The table below gives the work function, net spin moment per atom, mean nearest-neighbour distance and density of states near the Fermi level of 13 films that contain nickel. All values were obtained from PBEsol calculations carried out in VASP 6.6.1.

| crystal | crystal structure | film | work function (eV) | net moment per atom (μB) | mean nearest-neighbour distance (Å) | DOS within 0.2 eV of the Fermi level (states/eV per atom) |
|---|---|---|---|---|---|---|
| Ni4Pd(100) | C2/m | 3.6 Å | 4.939 | 0.67 | 2.3983 | 2.044 |
| Ni5Pd(001) | P2/m | 6.1 Å | 5.158 | 0.65 | 2.4667 | 1.912 |
| NiPt(11-20) | WC type | 9.4 Å | 5.051 | 0.53 | 2.4901 | 1.610 |
| Ni3Pd2(001) | – | 9 Å, Pd at the surface | 5.235 | 0.47 | 2.4452 | 1.534 |
| Co2Ni3(0001) | – | 10 Å, Co at the surface | 5.251 | 1.09 | 2.4165 | 1.390 |
| AlCoNi(11-20) | P3m1 | 3.9 Å | 4.295 | 0.46 | 2.3568 | 1.304 |
| Fe3Ni2(010) | Fmmm | 5.6 Å | 4.894 | 1.90 | 2.3950 | 1.176 |
| Fe3Ni2Mo3(111) | – | 8 Å, Mo at the surface | 5.275 | 0.52 | 2.4217 | 1.122 |
| FeNi(110) | P4/mmm | 5.3 Å | 4.762 | 1.74 | 2.4421 | 1.028 |
| Mn2FeNi(110) | P4/mmm | 4.0 Å | 4.280 | 2.73 | 2.4345 | 0.861 |
| MnFeNiPd(110) | P4mm | 5.7 Å | 4.589 | 1.98 | 2.4603 | 0.807 |
| Al3CoNiPt(010) | Amm2 | 4.1 Å | 4.868 | 0.00 | 2.4906 | 0.733 |
| MgNiO2(001) | – | 8 Å, Ni at the surface | 4.663 | 0.43 | 2.0585 | 0.308 |

The data show no consistent trend linking the work function to the net spin moment per atom. The largest net spin moment per atom in the table is that of Mn2FeNi(110) (2.73 μB), and the smallest is that of Al3CoNiPt(010) (0.00 μB).